# Computed density, band gap and mean nearest-neighbour distance for crystals that contain oxygen

We report here the density, band gap and mean nearest-neighbour distance of 15 crystals that contain oxygen, as calculated at the RPBE level in SIESTA 5.4.2. The mean atomic mass given in the table is derived from the composition alone and is not a result of the calculations.

\begin{tabular}{lrrrr}
\hline
crystal & density (g/cm³) & band gap (eV) & mean nearest-neighbour distance (Å) & mean atomic mass (u) \\
\hline
Ba2SrSn3O9 (P-3m1) & 6.3 & 0.0 & 2.282 & 57.5 \\
WMoO4 (Pnc2) & 8.4 & 0.0 & 2.017 & 57.3 \\
Ba3Ti2NbO9 (Cmmm) & 6.0 & 0.0 & 2.200 & 49.6 \\
Pt2O (CdI2 type) & 16.1 & 0.0 & 2.360 & 135.4 \\
In2O3 (R-3c) & 6.6 & 0.7 & 2.191 & 55.5 \\
Ta3VN4O4 (Cm) & 7.3 & 1.2 & 1.907 & 59.5 \\
TaNbTl6O8 (Amm2) & 7.5 & 1.3 & 2.242 & 101.8 \\
Ba2TiSnO6 (P4mm) & 6.1 & 1.8 & 2.170 & 53.7 \\
NaNbO3 (R3c) & 4.3 & 2.8 & 2.020 & 32.8 \\
KAlO2 (Fd-3m) & 2.4 & 3.1 & 2.168 & 24.5 \\
BaSrZr2O6 (Amm2) & 5.5 & 3.1 & 2.255 & 50.3 \\
KScO2 (R-3m) & 3.3 & 3.7 & 2.335 & 29.0 \\
ZrO2 (I4\_1/amd) & 4.6 & 3.8 & 2.098 & 41.1 \\
ZrTiSi2O8 (P3) & 2.2 & 4.0 & 1.727 & 26.9 \\
SiO2 (rutile) & 4.1 & 4.7 & 1.784 & 20.0 \\
\hline
\end{tabular}

Crystals with a higher density generally have a smaller band gap. This tendency is not without exceptions. TaNbTl6O8 has a higher density than Ba3Ti2NbO9 (7.5 g/cm³ against 6.0 g/cm³), yet its band gap is larger (1.3 eV against 0.0 eV). The mean band gap is 3.6 eV for the 3 crystals that contain zirconium and 1.6 eV for those that do not.

The volumes obtained with RPBE tend to be slightly larger than measured ones, so the densities are correspondingly slightly underestimated.